**Crystals of three elements: bulk modulus, density and Young's modulus**

The following table gives bulk modulus, density and Young's modulus for each of 9 crystals of three elements, as calculated at the r2SCAN level in VASP.

| crystal | bulk modulus (GPa) | density (g/cm³) | Young's modulus (GPa) |
|---|---|---|---|
| TaW2N3 (R32) | 395 | 15.67 | 517 |
| V2FeMo (Heusler) | 243 | 8.17 | 304 |
| Sc3InN4 (R-3m) | 204 | 5.39 | 336 |
| MgCdO2 (P4/mmm) | 156 | 6.02 | 195 |
| CdGeP2 (I-42d) | 74 | 4.56 | 100 |
| AlGa4As5 (I-4) | 74 | 4.96 | 116 |
| In4Sb3As (P-4m2) | 51 | 5.57 | 61 |
| AlIn4Sb5 (I-4m2) | 46 | 5.35 | 62 |
| SnPb3Te4 (Pm-3m) | 43 | 7.58 | 67 |

The bulk modulus ranges from 43 GPa for SnPb3Te4 to 395 GPa for TaW2N3. There is a general tendency for the bulk modulus to be higher in crystals whose Young's modulus is higher. Against this trend, SnPb3Te4 has a higher Young's modulus than In4Sb3As (67 GPa versus 61 GPa), and still the bulk modulus of SnPb3Te4 is lower: 43 GPa against 51 GPa.